The table below lists the distance to the site's neighbours and change in volume per atom of 10 indium-doped crystals, all calculated with rVV10 in the unnamed code.

| crystal | crystal structure | defect | mean distance to neighbours (Å) | change in volume (%) |
|---|---|---|---|---|
| Ga2SnI6 | R3 | In-doped, cell of 36 atoms | 3.2584 | −0.35 |
| W3MoTeSe7 | Cm | In-doped, cell of 24 atoms | 2.8002 | 3.63 |
| MoO3 | P2_1/m | In-doped, cell of 32 atoms | 2.1256 | 0.83 |
| NbS2 | P6_3/mmc | In-doped, cell of 24 atoms | 2.6414 | 2.43 |
| TiTe2 | CdI2 type | In-doped, cell of 27 atoms | 2.9816 | 2.84 |
| SiS2 | CdI2 type | In-doped, cell of 27 atoms | 2.5644 | 3.43 |
| SnBiSbTe4 | C2/m | In-doped, cell of 42 atoms | 3.2157 | −0.46 |
| GeS2 | Ibam | In-doped, −2.4% biaxial strain in the (001) plane, cell of 36 atoms | 2.5156 | 1.49 |
| WMoTe4 | C2/m | In-doped, cell of 24 atoms | 3.0012 | 3.86 |
| As2Te3 | R-3m | In-doped, cell of 35 atoms | 2.8916 | −0.01 |

In this table I can't see any clear relation between distance to the site's neighbours and change in volume per atom. Splitting the table helps here: 5 crystals contain tellurium, with a mean distance to the site's neighbours of 2.9781 Å, while the others average 2.6211 Å.